Using BLYP in Quantum ESPRESSO, we calculated the Fermi velocity and density of states near the Fermi level of 7 crystals of two elements, and the results are listed below. The geometries come from an earlier relaxation with r2SCAN. Mean atomic mass needs no calculation of the crystal. It is fixed by the formula.

```
crystal   structure  mean Fermi velocity (×10⁵ m/s)  DOS within 0.2 eV of the Fermi level (states/eV per atom)  mean atomic mass (u)
TiPd      CsCl type                           3.425                                                       1.63                 77.14
CuIr           R-3m                           3.760                                                       1.17                127.88
ZrPd      CsCl type                           4.728                                                       1.22                 98.82
TiAl3    Cu3Au type                           5.137                                                       0.58                 32.20
HfPd      CsCl type                           5.391                                                       0.94                142.46
NiSi           Pmmn                           6.013                                                       0.27                 43.39
ZrN       rock salt                           9.960                                                       0.34                 52.62
```

The highest Fermi velocity in the table belongs to ZrN (9.960 ×10⁵ m/s). The lowest Fermi velocity belongs to TiPd (3.425 ×10⁵ m/s). A higher density of states near the Fermi level mostly comes with a lower Fermi velocity in this table, though not in every case. Counterexample: ZrPd, density of states near the Fermi level 1.22 states/eV per atom, Fermi velocity 4.728 ×10⁵ m/s, against CuIr, density of states near the Fermi level 1.17 states/eV per atom, Fermi velocity 3.760 ×10⁵ m/s. The density of states near the Fermi level is higher for ZrPd, the Fermi velocity higher. Moving one element down its group gives the series TiPd 3.425 ×10⁵ m/s, ZrPd 4.728 ×10⁵ m/s, HfPd 5.391 ×10⁵ m/s. The Fermi velocity increases at each step.